# Calculated layer spacing and mean nearest-neighbour distance for sheets that contain molybdenum

The 8 sheets that contain molybdenum in the table below are compared by their layer spacing and mean nearest-neighbour distance. Every entry is a calculated value, obtained with rev-vdW-DF2 as implemented in VASP.

| crystal | form | layer spacing (Å) | mean nearest-neighbour distance (Å) |
|---|---|---|---|
| W2MoS6 | 2 layers | 6.19 | 2.413 |
| W3MoSeS7 | 2 layers | 6.26 | 2.423 |
| Mo2SeS3 | 2 layers | 6.29 | 2.428 |
| W2MoSe2S4 | 2 layers | 6.32 | 2.438 |
| MoPI | 3 layers | 6.32 | 2.565 |
| MoSeS | 3 layers | 6.38 | 2.449 |
| WMoSe2S2 | 2 layers | 6.38 | 2.455 |
| MoSe2 | parallel, Se over a hollow | 6.51 | 2.538 |

Among these crystals, MoPI has the largest mean nearest-neighbour distance, at 2.565 Å, and W2MoS6 the smallest, at 2.413 Å. Read row by row, the table suggests that the layer spacing mostly follows the mean nearest-neighbour distance upward. The trend fails for MoPI against MoSeS: MoPI leads in mean nearest-neighbour distance (2.565 Å against 2.449 Å), but its layer spacing is smaller (6.32 Å against 6.38 Å).